Using SevenNet 0.13.0 at the SevenNet-l3i5 level, we obtained the elastic constant C13, shear modulus and minimum optical phonon frequency of 10 crystals that contain lead, as listed below.

```
crystal     structure  C13 (GPa)  shear modulus (GPa)  min. optical phonon at Γ (cm⁻¹)
HgPbTe2          P3m1       19.0                  3.4                               13
GeSnPb2          P3m1       40.3                  5.4                               16
Ge3Pb            P3m1       41.7                 13.6                               40
CdPbSeS           R3m       32.0                 18.7                               48
CdPbF4         P4/mmm       50.7                 20.9                               74
Mn2Cu2PbAs       P4mm       45.3                 27.1                               67
SrPbF4           R-3m       48.9                 28.7                               64
Sr2TiPbO6        P4mm       52.2                 29.4                               55
SrAl2PbO6      P4/mmm      124.4                 56.8                              -87
SrNb2PbO6      P4/mmm       84.2                 63.9                               34
```

A higher shear modulus is, for most entries, accompanied by a higher elastic constant C13. Exceptions do occur. CdPbSeS has a higher shear modulus than GeSnPb2 (18.7 GPa against 5.4 GPa), yet its elastic constant C13 is lower (32.0 GPa against 40.3 GPa). Averaged over the 3 crystals that contain oxygen, the shear modulus is 50.0 GPa. The remaining ones average 16.8 GPa.

The table reports imaginary phonon frequencies with a negative sign. A structure showing one or more of them is unstable in its present form. Some of these crystals exist only on paper, and calculations of this kind cannot tell whether all of them can be made.